Computed Fermi velocity, density and density of states near the Fermi level for crystals that contain platinum

For 8 crystals that contain platinum, the Fermi velocity, density and density of states near the Fermi level were calculated with r2SCAN, using VASP. The results are given in the following table. Unlike the other columns, the mean atomic mass was derived from the formula of each crystal rather than calculated.

<table>
<tr><th>crystal</th><th>mean Fermi velocity (×10⁵ m/s)</th><th>mean atomic mass (u)</th><th>density (g/cm³)</th><th>DOS within 0.2 eV of the Fermi level (states/eV per atom)</th></tr>
<tr><td>PtRh (R-3m)</td><td>4.4</td><td>149.00</td><td>16.992</td><td>1.62</td></tr>
<tr><td>NiPtRu2 (Pmmm)</td><td>3.1</td><td>113.98</td><td>14.194</td><td>1.36</td></tr>
<tr><td>PtIr (R-3m)</td><td>5.0</td><td>193.65</td><td>21.736</td><td>1.26</td></tr>
<tr><td>TiPt (R-3m)</td><td>3.3</td><td>121.47</td><td>12.770</td><td>1.26</td></tr>
<tr><td>TaAl2Pt (I4/mmm)</td><td>3.8</td><td>107.50</td><td>11.432</td><td>0.53</td></tr>
<tr><td>PtPbTeSe (P4/mmm)</td><td>9.6</td><td>152.21</td><td>10.203</td><td>0.42</td></tr>
<tr><td>Al2NiPt (P4/mmm)</td><td>7.9</td><td>76.93</td><td>9.778</td><td>0.36</td></tr>
<tr><td>InPt (CsCl type)</td><td>10.9</td><td>154.95</td><td>14.488</td><td>0.33</td></tr>
</table>

A tendency was apparent for the mean atomic mass to be higher in crystals whose density was higher. An exception to this tendency was NiPtRu2: its density was higher than that of PtPbTeSe (14.194 g/cm³ against 10.203 g/cm³), yet its mean atomic mass was lower (113.98 u against 152.21 u). The heavier atoms of PtPbTeSe were outweighed by the space they occupied, 24.77 Å³ per atom against 13.33 Å³ for NiPtRu2, and this made PtPbTeSe the less dense crystal. The highest density in the table was found for PtIr (21.736 g/cm³), the lowest for Al2NiPt (9.778 g/cm³).